**Films that contain nickel: mean nearest-neighbour distance and surface energy**

The table below lists the mean nearest-neighbour distance and surface energy of 7 films that contain nickel. All values were calculated with rigid-ion Morse in LAMMPS.

| crystal | crystal structure | film | mean nearest-neighbour distance (Å) | surface energy (J/m²) |
|---|---|---|---|---|
| MgNiO2(11-20) | R-3m | 8.9 Å | 2.0480 | 2.038 |
| TiNiO3(0001) | R-3 | 4.6 Å | 1.7794 | 2.408 |
| Mg4NiO5(100) | C2/m | 4.3 Å | 1.9134 | 2.979 |
| NiO(110) | rock salt | 8.7 Å | 2.0414 | 2.067 |
| Mn2NiO3(10-10) | P-3m1 | 8.0 Å | 2.0375 | 2.452 |
| MnNiO2(110) | P4/mmm | 8.7 Å | 2.1215 | 0.969 |
| MgNi2O3(10-10) | P-3m1 | 10.3 Å | 1.9936 | 2.921 |

Of all the crystals listed, Mg4NiO5(100) has the highest surface energy, at 2.979 J/m². The lowest value belongs to MnNiO2(110), at 0.969 J/m². Crystals with a larger mean nearest-neighbour distance mostly have a lower surface energy, though this is a tendency and not a strict rule. Compare MgNi2O3(10-10) with TiNiO3(0001). Although MgNi2O3(10-10) has the larger mean nearest-neighbour distance (1.9936 Å versus 1.7794 Å), its surface energy of 2.921 J/m² is higher than the 2.408 J/m² of TiNiO3(0001).